The table below covers 12 films with (110) faces that contain ruthenium. Its columns give the surface energy and mean nearest-neighbour distance. None of these values was measured. They come from PET-OMat-S calculations in UPET.

<table>
<tr><th>crystal</th><th>crystal structure</th><th>film</th><th>surface energy (J/m²)</th><th>mean nearest-neighbour distance (Å)</th></tr>
<tr><td>NbAlRu2(110)</td><td>Heusler</td><td>6.6 Å</td><td>2.53</td><td>2.6340</td></tr>
<tr><td>Co2Rh2Ru(110)</td><td>I4/mmm</td><td>3.7 Å</td><td>2.51</td><td>2.4057</td></tr>
<tr><td>NiRu(110)</td><td>P4/mmm</td><td>5.4 Å</td><td>2.48</td><td>2.5311</td></tr>
<tr><td>Al4CoRh2Ru(110)</td><td>P4mm</td><td>4.2 Å</td><td>2.04</td><td>2.5081</td></tr>
<tr><td>TiAlNiRu(110)</td><td>P4mm</td><td>8.6 Å</td><td>1.89</td><td>2.5162</td></tr>
<tr><td>VRuSi(110)</td><td>half-Heusler</td><td>4.0 Å</td><td>1.84</td><td>2.3445</td></tr>
<tr><td>ZrCrRu2(110)</td><td>P4/mmm</td><td>4.5 Å</td><td>1.82</td><td>2.4689</td></tr>
<tr><td>TiNbAl2Ru(110)</td><td>I4mm</td><td>8.7 Å</td><td>1.71</td><td>2.6101</td></tr>
<tr><td>Hf2NiRu(110)</td><td>P4/mmm</td><td>4.5 Å</td><td>1.62</td><td>2.5676</td></tr>
<tr><td>Ru2SiGe(110)</td><td>P4/mmm</td><td>4.2 Å</td><td>1.53</td><td>2.4955</td></tr>
<tr><td>TiRuTe(110)</td><td>half-Heusler</td><td>10.7 Å</td><td>1.23</td><td>2.5558</td></tr>
<tr><td>Ni2RuSi6(110)</td><td>Immm</td><td>12.7 Å</td><td>1.14</td><td>2.3263</td></tr>
</table>

Of all crystals here, NbAlRu2(110) has the highest surface energy: 2.53 J/m². Ni2RuSi6(110) has the lowest surface energy: 1.14 J/m². Knowing the surface energy of a crystal in this table does not tell you much about its mean nearest-neighbour distance. Among the crystals that contain silicon, 3 in all, the mean surface energy is 1.50 J/m². Among the others it is 1.98 J/m².